**Crystals that contain nitrogen compared by band gap and formation energy**

This table collects 10 crystals that contain nitrogen together with their band gap and formation energy. The values come from calculations with LDA, run in CP2K. One column is different from the rest: the mean atomic mass follows from the formula and is not a calculated result.

| crystal | mean atomic mass (u) | band gap (eV) | formation energy (eV/atom) |
|---|---|---|---|
| YScN2 (Cm) | 40.5 | 0.00 | -2.2291 |
| Y2Sc5GaN8 (C222) | 36.5 | 0.17 | -1.9883 |
| LaYN2 (P4/mmm) | 64.0 | 0.00 | -1.7601 |
| Al3BN4 (P-43m) | 18.5 | 3.30 | -1.5230 |
| Al3GaInN5 (R3m) | 33.6 | 1.21 | -1.1819 |
| Mg3ZnSi2Ge2N8 (P1) | 28.2 | 3.41 | -1.1167 |
| In4N3F3 (C2) | 55.8 | 0.00 | -1.0881 |
| Ca2MgN2 (Cc) | 26.5 | 0.98 | -0.9560 |
| AlBPN (I2_12_12_1) | 20.7 | 0.70 | -0.6385 |
| AlIn3N4 (Cm) | 53.4 | 0.47 | -0.5351 |

- The 3 crystals that contain yttrium have a mean band gap of 0.06 eV. For the others, the mean is 1.44 eV.
- There is a tendency here: a larger band gap usually goes along with a lower mean atomic mass.
- The trend is not followed by Al3GaInN5 and AlBPN. The band gap of Al3GaInN5 is larger (1.21 eV, against 0.70 eV for AlBPN), while the mean atomic mass of Al3GaInN5, at 33.6 u, is higher than the 20.7 u of AlBPN.